Volume per atom and bulk modulus across crystals that contain beryllium

The table collects PBE+D3(BJ) results from VASP for the volume per atom and bulk modulus of 9 crystals that contain beryllium.

```
crystal        volume per atom (Å³)  bulk modulus (GPa)
Be2PI (P3m1)                 19.654               40.92
Be2AsI (P3m1)                21.052               37.86
BeSnS2 (Cm)                  19.679               29.22
Be2SbI (P3m1)                24.075               28.12
Be2BiI (P3m1)                25.172               23.27
BeCl2 (Ibam)                 22.099               11.43
BeBr2 (Ibam)                 26.290               10.68
BeBrCl (Pccm)                24.280               10.67
Be4I5Br3 (P1)                31.129                9.33
```

Of all crystals listed, Be4I5Br3 shows the largest volume per atom, at 31.129 Å³, while Be2PI shows the smallest, at 19.654 Å³. The volume per atom mostly decreases as the bulk modulus increases: a higher bulk modulus usually comes with a smaller volume per atom. Compared with BeSnS2, Be2AsI has a higher bulk modulus (37.86 GPa against 29.22 GPa) but a larger volume per atom (21.052 Å³ against 19.679 Å³), contrary to the trend.